For 11 crystals of two elements, the elastic constant C12, density, Poisson's ratio and shear modulus were computed at the PBEsol level in the unnamed plane-wave code and are listed here.

| crystal | structure | C12 (GPa) | density (g/cm³) | Poisson's ratio | shear modulus (GPa) |
|---|---|---|---|---|---|
| Al3Ag | I4/mmm | 65.75 | 4.768 | 0.371 | 26 |
| Zn2Si | antifluorite | 71.58 | 5.365 | 0.366 | 24 |
| CdSe | wurtzite | 44.41 | 5.648 | 0.368 | 15 |
| LiCu2 | P6/mmm | 79.41 | 6.098 | 0.381 | 23 |
| NiSe | P4_2/mmc | 28.26 | 6.305 | 0.436 | 12 |
| YC2 | P6/mmm | 145.67 | 6.474 | 0.273 | 114 |
| Zr5Se4 | I4/m | 62.26 | 6.647 | 0.296 | 40 |
| GdAs | rock salt | 20.28 | 7.893 | 0.231 | 51 |
| RuSn2 | I4/mcm | 89.34 | 9.745 | 0.283 | 69 |
| PaSb2 | P4/nmm | 90.60 | 9.985 | 0.289 | 45 |
| Ta2Pt | I4/mcm | 220.83 | 17.828 | 0.310 | 110 |

There was a general trend in the table for the shear modulus to be higher when the density was higher. The trend did not hold for NiSe and Al3Ag: NiSe had the higher density (6.305 g/cm³, against 4.768 g/cm³ for Al3Ag), but its shear modulus, 12 GPa, was lower than that of Al3Ag, 26 GPa. The density was highest for Ta2Pt (17.828 g/cm³) and lowest for Al3Ag (4.768 g/cm³).